# Table of outward shift of the neighbours, maximum gap near the Fermi level and maximum shift of a host atom for point defects in crystals that contain oxygen

Calculations with PBEsol in VASP 6.6.1 were carried out for 12 point defects in crystals that contain oxygen, and the resulting outward shift of the neighbours, maximum gap near the Fermi level and maximum shift of a host atom are tabulated below.

```
crystal	crystal structure	defect	mean outward shift of neighbours (Å)	max. gap near the Fermi level (eV)	max. shift of a host atom (Å)
SnSiO4	Cmmm	O vacancy (4-fold site), cell of 23 atoms	-0.2	2.25	0.830
La2ZnNiO6	R-3	Zn vacancy, cell of 39 atoms	0.0	0.76	0.153
SrO	rock salt	O vacancy, cell of 31 atoms	0.1	2.51	0.062
YScSi2O7	C2	Si vacancy, cell of 32 atoms	-0.1	2.88	0.908
InFe3O6	R3	Fe vacancy (site 2 of 3), cell of 39 atoms	0.2	0.22	0.257
MgZnSiO4	I2_12_12_1	Si vacancy, cell of 27 atoms	0.2	2.63	0.575
Mg6ZnO7	C2/m	Mg vacancy (site 3 of 3), cell of 41 atoms	0.1	3.68	0.188
SnO2	P4_2/mnm	Sn vacancy, +2% biaxial strain in the (001) plane, cell of 23 atoms	0.1	1.05	0.122
Zr3HfO8	P-4m2	Zr vacancy (site 1 of 2), cell of 47 atoms	0.1	3.45	0.182
ZrTi3O8	Pm	O vacancy (site 6 of 8), cell of 23 atoms	-0.1	2.64	0.403
SrSnO3	Imma	Sr-on-Sn antisite, cell of 30 atoms	0.2	2.66	0.230
Mg3Zn5O8	Pm	O vacancy (site 4 of 8), cell of 31 atoms	-0.2	1.56	0.265
```

The maximum gap near the Fermi level ranges from 0.22 eV for the Fe vacancy in InFe3O6 to 3.68 eV for the Mg vacancy in Mg6ZnO7. For these crystals, the maximum gap near the Fermi level shows no clear dependence on the maximum shift of a host atom.